## Calculated mean nearest-neighbour distance, work function and density of states near the Fermi level of films with (110) faces

The values in the table are the mean nearest-neighbour distance, work function and density of states near the Fermi level of 9 films with (110) faces, each calculated with PBE in VASP.

```
crystal         crystal structure                     film  mean nearest-neighbour distance (Å)  work function (eV)  DOS within 0.2 eV of the Fermi level (states/eV per atom)
AlNi2Sb(110)                 Pmm2                    4.8 Å                                2.461               4.404                                                       0.69
MnNi2Si(110)                    –   8 Å, Mn at the surface                                2.418               4.594                                                       0.61
TaNi2(110)                      –  11 Å, Ni at the surface                                2.534               4.712                                                       0.58
TaB(110)                        –  11 Å, Ta at the surface                                2.257               4.266                                                       0.54
SrAg2(110)                   Imma                    8.2 Å                                2.960               3.240                                                       0.49
Al3NiCuIr(110)               P4mm                    8.4 Å                                2.508               4.778                                                       0.40
Hf2TiN3(110)               I4/mmm                    6.7 Å                                2.148               2.318                                                       0.38
Ga3Sb2N(110)                    –   13 Å, N at the surface                                2.363               4.747                                                       0.37
ZnPt(110)                  P4/mmm                   14.2 Å                                2.672               4.681                                                       0.30
```

At one end of the range was AlNi2Sb(110), with a density of states near the Fermi level of 0.69 states/eV per atom. At the other was ZnPt(110), with 0.30 states/eV per atom. There was no obvious pattern connecting the density of states near the Fermi level to the work function in this set. Among the 4 crystals that contain nickel, the density of states near the Fermi level averaged 0.57 states/eV per atom, against 0.42 states/eV per atom among the rest.